**Crystals that contain carbon: formation energy, density of states near the Fermi level and volume per atom**

We calculated formation energy, density of states near the Fermi level and volume per atom for 8 crystals that contain carbon with rev-vdW-DF2, using VASP. The table gives the results.

| crystal | structure | formation energy (eV/atom) | DOS within 0.2 eV of the Fermi level (states/eV per atom) | volume per atom (Å³) |
|---|---|---|---|---|
| V2GaC | R3m | -0.5497 | 0.55 | 11.82 |
| TaSi4Ge3C2 | R3m | 0.2527 | 0.35 | 16.12 |
| SiSn4C3 | P3m1 | 0.9086 | 0.32 | 18.02 |
| In4GeC2 | R3m | 0.8041 | 0.32 | 20.83 |
| SiPb4C3 | P3m1 | 1.2211 | 0.31 | 21.02 |
| SiGe4C3 | P3m1 | 0.7316 | 0.22 | 14.87 |
| Si2Pb3C3 | P3m1 | 0.5255 | 0.20 | 17.82 |
| GePb3C2 | Imm2 | 1.1397 | 0.17 | 23.00 |

- A higher formation energy generally goes with a larger volume per atom in this set.
- The trend does not hold for SiSn4C3 and In4GeC2. With 0.9086 eV/atom against 0.8041 eV/atom, the formation energy of SiSn4C3 is higher, while its volume per atom, 18.02 Å³ against 20.83 Å³, is smaller.
- The series SiGe4C3 0.7316 eV/atom, SiSn4C3 0.9086 eV/atom, SiPb4C3 1.2211 eV/atom varies one element down a group, and the formation energy goes up with every step.